Below are 15 crystals of space group P4/nmm. Their volume per atom and effective hole mass come from calculations with r2SCAN, run in VASP.

```
crystal      volume per atom (Å³)  hole mass (mₑ)
CsSnP                      41.764             1.1
CsMgBi                     38.626             0.4
RbKS                       33.611             1.9
BaHI                       29.212             0.7
BaBrF                      25.428             1.3
NaAgSe                     23.319             0.4
Ge2SeS                     22.451             0.1
SrClF                      19.823             1.6
LaMnPO                     18.182             0.7
LaCuSO                     16.863             0.9
HfPbN2                     16.061             0.3
Li6SbAs                    15.807             0.3
WMoO6                      14.081             1.6
Na2InH4BrO4                13.461             1.5
LaTiAlPbO6                 11.568             1.0
```

For the effective hole mass, the two ends of the range are RbKS and Ge2SeS. RbKS sits at the top with 1.9 mₑ, and Ge2SeS sits at the bottom with 0.1 mₑ. Put the volume per atom column next to the effective hole mass column and no pattern appears. In this set there is no clear link between them.

Not every crystal in this list is known to be makeable. Calculations like these do not settle that question, and some of the crystals exist only on paper.